How films with (001) faces compare in density of states near the Fermi level, net spin moment per atom and work function

Calculations with revPBE in SIESTA 5.4.2 supply the density of states near the Fermi level, net spin moment per atom and work function of 8 films with (001) faces, which the following table sets side by side. The atomic positions and cell shapes are relaxed beforehand with PBE.

| crystal | crystal structure | film | DOS within 0.2 eV of the Fermi level (states/eV per atom) | net moment per atom (μB) | work function (eV) |
|---|---|---|---|---|---|
| Mn3CoB4(001) | – | 8 Å, Co at the surface | 0.608 | 0.759 | 4.64 |
| VO2(001) | C2/m | 18.5 Å | 0.421 | 0.333 | 4.49 |
| MnB(001) | – | 8 Å, Mn at the surface | 0.676 | 0.828 | 4.46 |
| Mn3FeB4(001) | – | 8 Å, Fe at the surface | 0.620 | 0.926 | 4.44 |
| TaVWSi6(001) | – | 13 Å, V at the surface | 0.554 | 0.116 | 4.10 |
| Co(001) | fcc | 3.5 Å | 1.146 | 1.806 | 3.98 |
| Mn2AlSb(001) | P2_1 | 14.8 Å | 0.650 | 1.310 | 3.82 |
| Fe4Ni(001) | I4/mmm | 21.3 Å | 0.941 | 2.305 | 3.22 |

Crystals with a larger net spin moment per atom mostly have a higher density of states near the Fermi level as well. The trend does not hold for VO2(001) and TaVWSi6(001). The net spin moment per atom of VO2(001) (0.333 μB) exceeds that of TaVWSi6(001) (0.116 μB), while the density of states near the Fermi level of VO2(001) (0.421 states/eV per atom) is lower than the 0.554 states/eV per atom of TaVWSi6(001). The net spin moment per atom ranges from 0.116 μB for TaVWSi6(001) up to 2.305 μB for Fe4Ni(001).